**Degree of spin polarisation near the Fermi level, density of states near the Fermi level and net spin moment per atom, computed for crystals of four elements**

For 12 crystals of four elements, this entry gives degree of spin polarisation near the Fermi level, density of states near the Fermi level and net spin moment per atom as obtained from PBE+D3(BJ) calculations in VASP. Mean atomic masses in the table come directly from the formulas, not from the calculations.

\begin{tabular}{lrrrrr}
\hline
crystal & structure & degree of spin polarisation (\%) & DOS within 0.2 eV of the Fermi level (states/eV per atom) & net moment per atom (μB) & mean atomic mass (u) \\
\hline
NbVTeS3 & P3m1 & 4 & 0.585 & 0.1 & 61.27 \\
VSnSe2S2 & C2/m & 48 & 0.559 & 0.1 & 65.29 \\
VGaSe2S2 & P-4m2 & 60 & 0.486 & 0.2 & 57.12 \\
VSnSe3S & P3m1 & 72 & 0.339 & 0.2 & 73.10 \\
TiVTe2Se2 & Pm & 41 & 0.552 & 0.2 & 85.33 \\
ZrVTe2Se2 & Pm & 56 & 0.520 & 0.2 & 92.55 \\
ZrV2Se5S & P3m1 & 41 & 0.434 & 0.2 & 68.89 \\
VRhGe2Te6 & R3 & 77 & 0.398 & 0.2 & 106.47 \\
VSeBrCl & Imm2 & 89 & 0.637 & 0.3 & 61.32 \\
VBiAs2Cl2 & Pm & 22 & 0.520 & 0.3 & 80.11 \\
VMnSe2S2 & P-6m2 & 38 & 0.592 & 0.3 & 54.66 \\
ZnNiBrN & R3m & 17 & 0.298 & 0.5 & 54.50 \\
\hline
\end{tabular}

Of the crystals listed, VSeBrCl has the highest density of states near the Fermi level, 0.637 states/eV per atom, and ZnNiBrN the lowest, 0.298 states/eV per atom. The density of states near the Fermi level gives little guide to the mean atomic mass here. Calculations of this kind do not show whether all of these crystals can be made, and some exist only on paper.